Exercise: Debye temperature and lattice parameter a across crystals with the half-Heusler structure

Using UPET 0.3.1 with PET-OMat-S+D3(BJ), Debye temperature and lattice parameter a were computed for 13 crystals with the half-Heusler structure, and these values make up the table below.

```
crystal  elastic Debye temperature (K)   a (Å)
LiAlC                          1095.74  4.8546
LiGaC                           767.60  4.9197
LiInC                           486.66  5.3599
LiTlC                           358.30  5.5124
TiCoAs                          490.23  5.5393
HfNiSi                          425.87  5.7146
LuNiP                           374.79  5.7750
LiZnAs                          408.25  5.8566
VRuSb                           289.90  5.9770
ZrPtSi                          333.11  6.0666
NbRuSb                          338.43  6.1339
ZrPtGe                          305.15  6.1453
LuNiSb                          325.83  6.1790
```

Next, set lattice parameter a against Debye temperature. On the whole, the crystals with a larger lattice parameter a are those with a lower Debye temperature. Against the tendency, HfNiSi combines a larger lattice parameter a than LiTlC (5.7146 Å against 5.5124 Å) with a Debye temperature that is higher (425.87 K against 358.30 K). NbRuSb and VRuSb do not follow the tendency either. Here NbRuSb has the larger lattice parameter a, at 6.1339 Å against 5.9770 Å for VRuSb, while its Debye temperature is higher, with 338.43 K against 289.90 K. Consider the series LiAlC 4.8546 Å, LiGaC 4.9197 Å, LiInC 5.3599 Å, LiTlC 5.5124 Å. One element is replaced by the next heavier member of its group each time, and each step raises the lattice parameter a.